Calculations with r2SCAN in VASP supplied the density and volume per atom for the 10 crystals that contain rubidium listed here. No calculation was needed for the mean atomic mass, which is fixed by the composition of each crystal.

```
crystal             density (g/cm³)  mean atomic mass (u)  volume per atom (Å³)
RbKIBr (P4/mmm)                 3.2                    83                43.553
RbK2SbCl6 (Fm-3m)               2.3                    50                36.706
Rb6IBr5 (C2/m)                  3.9                    87                36.698
RbGeCl3 (P2_1/m)                2.8                    53                31.030
RbMgCl3 (P6_3/mmc)              2.7                    43                26.482
RbKInCuCl6 (R-3m)               3.4                    52                25.465
RbIn2MoF6 (Fm-3m)               4.4                    53                19.928
RbTiCuN2 (P-4m2)                4.5                    45                16.732
Rb2InCuF6 (Fm-3m)               4.9                    46                15.826
RbRu2BiO6 (P4/mmm)              8.0                    59                12.270
```

As a rule, though not without exceptions, the volume per atom falls as the density rises. The tendency does not hold everywhere. For RbKIBr, the density is 3.2 g/cm³, above the 2.7 g/cm³ of RbMgCl3, but the volume per atom of RbKIBr, 43.553 Å³, is larger than that of RbMgCl3, 26.482 Å³. Although RbKIBr has the larger volume per atom, it is the denser of the two because its atoms are heavier on average, at 83 u against 43 u for RbMgCl3. Among these crystals, RbKIBr has the largest volume per atom, at 43.553 Å³, and RbRu2BiO6 the smallest, at 12.270 Å³.